For 12 crystals of space group P6/mmm we calculated formation energy and elastic constant C33 with PBE, using the unnamed code, and collected the results in the table.

```
crystal,formation energy (eV/atom),C33 (GPa)
Co6MoSi6,-0.46,507.75
LaAg3Si2,-0.13,149.19
Zr3NbB8,-0.95,415.92
LaLuRh6B4,-0.68,311.34
LiCdC12,-0.08,2.09
CdCo6Ge6,-0.11,369.58
LiAgC12,0.01,4.32
LiMgC12,0.01,88.91
MoO3,-1.85,494.47
LiHgC12,-0.12,2.02
LiZnC12,-0.05,2.32
LaZn3Si2,-0.18,132.06
```

In most pairs, the crystal with the higher formation energy has the lower elastic constant C33. The tendency does not hold for LiMgC12 and LiHgC12. The formation energy of LiMgC12 is higher, at 0.01 eV/atom against -0.12 eV/atom, but its elastic constant C33 is higher: 88.91 GPa against 2.02 GPa. Of the crystals in the table, 5 contain carbon. Their mean formation energy is -0.05 eV/atom, and that of the others is -0.62 eV/atom. The formation energy drops steadily along LiZnC12 -0.05 eV/atom, LiCdC12 -0.08 eV/atom, LiHgC12 -0.12 eV/atom, where a single element is replaced by the next one down its group.